Table of change in volume per atom and distance to the site's neighbours for point defects in crystals that contain selenium

Calculated values of change in volume per atom and distance to the site's neighbours for 11 point defects in crystals that contain selenium follow. Method: rev-vdW-DF2, program: VASP.

| crystal | crystal structure | defect | change in volume (%) | mean distance to neighbours (Å) |
|---|---|---|---|---|
| Sb2Te2Se | Cm | 12.5% Si | -2.62 | 2.869 |
| WMoTe2SeS | Cm | Sn-doped, cell of 24 atoms | 2.31 | 2.818 |
| HfTeSe | P-6m2 | 25% Ta | -2.94 | 2.811 |
| WMoSe2S2 | P3m1 | Sb-doped, cell of 24 atoms | 1.14 | 2.786 |
| Se | P3_121 | Bi-doped, cell of 27 atoms | 0.60 | 2.757 |
| NbMoTe2Se2 | P-6m2 | Br-doped, cell of 24 atoms | -1.11 | 2.598 |
| NbMoTeSe3 | P3m1 | Fe-doped, cell of 24 atoms | -1.56 | 2.553 |
| WSeS | Pm | 12.5% Cl | 0.01 | 2.543 |
| GeSe | Pnma | 25% Al | -0.25 | 2.493 |
| HgSe | P3_221 | S-doped, cell of 24 atoms | -0.67 | 2.454 |
| WMoSe3S | P3m1 | P-doped, cell of 24 atoms | -0.68 | 2.429 |

Of all entries, Sb2Te2Se with 12.5% Si reaches the largest distance to the site's neighbours (2.869 Å), while P-doped WMoSe3S has the smallest (2.429 Å). Change in volume per atom and distance to the site's neighbours look unrelated across these entries. Mean distance to the site's neighbours: 2.730 Å for the 5 entries that contain tellurium, 2.577 Å for the rest.